# Crystals that contain fluorine and their calculated band gap and volume per atom

I used VASP with rSCAN to calculate the band gap and volume per atom of 12 crystals that contain fluorine, and the table lists the results.

| crystal | band gap (eV) | volume per atom (Å³) |
|---|---|---|
| LiPtF6 (R-3) | 0.0 | 11.6 |
| NbO2F (P4/mmm) | 1.4 | 15.1 |
| BiTeF (P6_3mc) | 1.4 | 27.8 |
| HgF2 (fluorite) | 1.5 | 14.3 |
| LaTeF (P6_3mc) | 1.8 | 28.1 |
| Mg2ScSe3F (P-6m2) | 1.8 | 18.3 |
| Cd2HgF6 (P-3m1) | 2.5 | 13.5 |
| ZrNF (half-Heusler) | 3.6 | 11.5 |
| CdF2 (fluorite) | 3.7 | 13.1 |
| ZnF2 (rutile) | 4.2 | 11.5 |
| LiBF4 (P-43m) | 9.8 | 9.4 |
| LiF (rock salt) | 10.7 | 7.8 |

- Where one crystal has a larger band gap than another, its volume per atom is in most cases smaller.
- The tendency does not hold for LaTeF and LiPtF6. The band gap is 1.8 eV for LaTeF and 0.0 eV for LiPtF6, so it is larger for LaTeF, whereas the volume per atom of LaTeF (28.1 Å³) is larger than that of LiPtF6 (11.6 Å³).
- The mean volume per atom is 9.6 Å³ for the 3 crystals that contain lithium and 17.0 Å³ for the others.
- The volume per atom is largest for LaTeF and smallest for LiF, with values of 28.1 Å³ and 7.8 Å³.